Table of Debye temperature, elastic constant C11 and density for crystals of space group I-4m2 that contain oxygen

Below are 15 crystals of space group I-4m2 that contain oxygen with their Debye temperature, elastic constant C11 and density. All values are calculated, with MACE-MPA-0+D3(BJ) in MACE 0.3.16.

```
crystal     elastic Debye temperature (K)  C11 (GPa)  density (g/cm³)
ScNbSi2O8                          705.44      367.7            4.181
YNbSi2O8                           623.77      348.8            4.464
ScNbSiGeO8                         620.26      350.0            4.567
LaNbSi2O8                          514.10      300.8            4.784
ZrGeO4                             472.28      268.5            4.937
ScNbGe2O8                          565.40      334.3            4.952
ScTaSi2O8                          650.02      386.0            5.362
LuNbSi2O8                          608.25      388.6            5.691
LaTaSi2O8                          517.03      343.3            5.858
ZrHfSiGeO8                         563.95      367.1            6.023
ScTaO4                             429.38      358.1            6.032
LaTaSiGeO8                         521.12      359.2            6.157
ZrHfGe2O8                          516.43      352.3            6.331
LaTaGe2O8                          464.02      306.2            6.417
Hf2SiSnO8                          413.62      323.8            7.220
```

I find that a higher Debye temperature usually goes with a lower density here. The tendency does not hold for ZrHfSiGeO8 and ZrGeO4. The Debye temperature of ZrHfSiGeO8 is higher (563.95 K against 472.28 K), but its density (6.023 g/cm³) is higher than that of ZrGeO4 (4.937 g/cm³). In this table the highest density belongs to Hf2SiSnO8, with 7.220 g/cm³, and the lowest density to ScNbSi2O8, with 4.181 g/cm³.